# Crystals of space group P-43m: band gap and volume per atom

The table below lists the band gap and volume per atom of 7 crystals of space group P-43m, all calculated with mBEEF in VASP.

```
crystal,band gap (eV),volume per atom (Å³)
Cu3AsS4,0.000,18.428
Ga4Sb3P,0.238,26.375
GaIn3N4,0.267,14.479
AlIn3N4,0.860,14.159
Ga3AlAs4,1.357,22.509
ScIn3N4,1.430,15.444
GaAl3As4,1.589,22.718
```

There is no obvious connection between the band gap and the volume per atom across these crystals. The volume per atom spans from 14.159 Å³ for AlIn3N4 up to 26.375 Å³ for Ga4Sb3P.